The following table contains calculated volume per atom and density for 8 crystals that contain caesium. The calculations were done with MACE-MPA-0 in MACE 0.3.16. Unlike the other columns, the mean atomic mass was not calculated but obtained from the formula.

<table>
<tr><th>crystal</th><th>structure</th><th>volume per atom (Å³)</th><th>density (g/cm³)</th><th>mean atomic mass (u)</th></tr>
<tr><td>Cs2MnTe2</td><td>Ibam</td><td>44.86</td><td>4.3</td><td>115</td></tr>
<tr><td>Cs2Se</td><td>P6_3/mmc</td><td>43.77</td><td>4.4</td><td>115</td></tr>
<tr><td>Cs3AgO</td><td>P6_3/mmc</td><td>41.74</td><td>4.2</td><td>105</td></tr>
<tr><td>Cs2Sn2I3Cl3</td><td>P-4m2</td><td>42.84</td><td>3.8</td><td>99</td></tr>
<tr><td>CsLuS2</td><td>R-3m</td><td>28.21</td><td>5.5</td><td>93</td></tr>
<tr><td>CsGeBr3</td><td>cubic perovskite</td><td>35.73</td><td>4.1</td><td>89</td></tr>
<tr><td>CsNdNi4As4</td><td>C2/m</td><td>19.73</td><td>6.8</td><td>81</td></tr>
<tr><td>CsLiCl2</td><td>P4/nmm</td><td>29.55</td><td>3.0</td><td>53</td></tr>
</table>

I obtain the largest volume per atom for Cs2MnTe2, with 44.86 Å³, and the smallest for CsNdNi4As4, with 19.73 Å³. Crystals with a larger volume per atom tend to have a higher mean atomic mass as well, although the trend is not without exceptions. For Cs2Sn2I3Cl3 and Cs3AgO, the trend is reversed: Cs2Sn2I3Cl3 has the larger volume per atom of the two (42.84 Å³ and 41.74 Å³), but the mean atomic mass of Cs2Sn2I3Cl3 (99 u) is lower than that of Cs3AgO (105 u).